The table holds the transverse speed of sound, bulk modulus, formation energy and Poisson's ratio of 14 crystals of space group Pc. All values are my own calculations with PBEsol, run in VASP.

| crystal | transverse speed of sound (km/s) | bulk modulus (GPa) | formation energy (eV/atom) | Poisson's ratio |
|---|---|---|---|---|
| TaNbN2 | 4.70 | 351 | -1.34 | 0.20 |
| HfWN2O2 | 3.29 | 238 | -1.89 | 0.29 |
| TaNbP2 | 3.70 | 210 | -1.07 | 0.26 |
| ZrGeO4 | 3.81 | 206 | -2.64 | 0.32 |
| Ta2AsP | 3.13 | 205 | -0.79 | 0.26 |
| ScTaO4 | 3.63 | 181 | -3.28 | 0.27 |
| Mg2SiGeN4 | 4.96 | 168 | -1.01 | 0.27 |
| LuTaO4 | 2.69 | 161 | -3.29 | 0.31 |
| Ru2SnSeS2 | 3.29 | 138 | -0.44 | 0.26 |
| Pt2GeCO2 | 2.03 | 107 | -0.42 | 0.31 |
| Ag4TeSe | 1.31 | 72 | -0.03 | 0.40 |
| TaSbO4 | 2.60 | 68 | -2.25 | 0.20 |
| MgAs3P | 2.59 | 51 | -0.20 | 0.27 |
| SnSiO4 | 2.04 | 13 | -2.13 | 0.11 |

The highest transverse speed of sound here belongs to Mg2SiGeN4, at 4.96 km/s. At the other end is Ag4TeSe, with 1.31 km/s. There is a tendency for the bulk modulus to be higher in crystals whose transverse speed of sound is higher, but it does not hold for every pair. An exception I find is Mg2SiGeN4, whose transverse speed of sound (4.96 km/s) is higher than that of HfWN2O2 (3.29 km/s) while its bulk modulus (168 GPa) is lower than that of HfWN2O2 (238 GPa). I get a mean transverse speed of sound of 4.32 km/s for the 3 crystals that contain nitrogen and 2.80 km/s for the remaining ones.